We begin with a table of 8 crystals of space group I422, giving the volume per atom and density of each as calculated with PBE in the unnamed program.

\begin{tabular}{lrr}
\hline
crystal & volume per atom (Å³) & density (g/cm³) \\
\hline
ZnCdCu2F8 & 12.023 & 5.258 \\
Ta4BC & 13.387 & 15.435 \\
MnFeGe4 & 14.559 & 7.629 \\
Al4CuRu & 15.489 & 4.870 \\
In4NiAg & 21.123 & 8.200 \\
NiRhPb4 & 22.567 & 12.146 \\
PtRhPb4 & 23.704 & 13.156 \\
CsKSn4Cl10 & 31.505 & 3.299 \\
\hline
\end{tabular}

Knowing the volume per atom of a crystal in this table tells us little about its density. Density is the mean atomic mass divided by the volume per atom. With the mass in u and the volume in Å³, multiplying the quotient by 1.6605 gives the density in g/cm³.